A table of computed minimum direct gaps for crystals that contain iodine

Computed values of the minimum direct gaps are given for 6 crystals that contain iodine. We used G0W0@PBE within VASP. The geometries come from an earlier relaxation with LDA. The calculations do not produce the mean atomic mass. We obtain it from the formula of each crystal.

| crystal | structure | minimum direct gap (eV) | mean atomic mass (u) |
|---|---|---|---|
| Li2ICl | R-3m | 5.261 | 44.06 |
| CsICl2 | R-3m | 4.777 | 82.68 |
| NaICl2 | R-3m | 4.405 | 55.20 |
| La2I3Cl3 | Amm2 | 4.293 | 95.61 |
| AgI | rock salt | 3.754 | 117.39 |
| CsPbIBr2 | P4/mmm | 1.952 | 125.36 |

Crystals with a higher mean atomic mass tend to have a smaller minimum direct gap. The trend is not strict. CsICl2 and NaICl2 form an exception. CsICl2 leads in mean atomic mass, with 82.68 u against 55.20 u. Its minimum direct gap is larger nonetheless, with 4.777 eV against 4.405 eV. Li2ICl has the largest minimum direct gap in the table, at 5.261 eV. CsPbIBr2 has the smallest, at 1.952 eV.